The table below lists the maximum gap near the Fermi level, distance to the site's neighbours and change in volume per atom of 7 point defects in crystals that contain selenium. All values were calculated with r2SCAN+D3(BJ) in GPAW 26.7.0.

```
crystal    crystal structure                                           defect  max. gap near the Fermi level (eV)  mean distance to neighbours (Å)  change in volume (%)
GaSe                   P-6m2                                           25% Ge                               0.251                           2.4938                   3.3
WMoTe2Se2               P3m1                       Nb-doped, cell of 24 atoms                               0.240                           2.6582                   0.5
WMoSe2S2                  Pm                                            25% P                               0.230                           2.4024                  -0.4
GaInTeSe                 R3m                       Bi-doped, cell of 28 atoms                               0.668                           2.6822                  -0.5
BiSbSe3                 Pnma                                           25% Sn                               0.668                           3.0242                  -0.7
Bi2TeSe2                R-3m                                         12.5% As                               0.737                           2.8431                  -1.9
GaInSe2               P6_3mc  25% P, −1.5% biaxial strain in the (0001) plane                               0.487                           2.3010                  -3.8
```

Among these crystals the maximum gap near the Fermi level is largest for Bi2TeSe2 with 12.5% As and smallest for WMoSe2S2 with 25% P, with values of 0.737 eV and 0.230 eV. As a rule, crystals with a larger distance to the site's neighbours also have a larger maximum gap near the Fermi level, though the tendency is not strict. Nb-doped WMoTe2Se2 and GaInSe2 with 25% P show an exception. The distance to the site's neighbours is larger for Nb-doped WMoTe2Se2 (2.6582 Å, against 2.3010 Å for GaInSe2 with 25% P), yet the maximum gap near the Fermi level of Nb-doped WMoTe2Se2 is smaller: 0.240 eV against 0.487 eV. The distance to the site's neighbours hardly differs between Nb-doped WMoTe2Se2 and Bi-doped GaInTeSe, at 2.6582 Å and 2.6822 Å. Their maximum gaps near the Fermi level, 0.240 eV and 0.668 eV, differ clearly.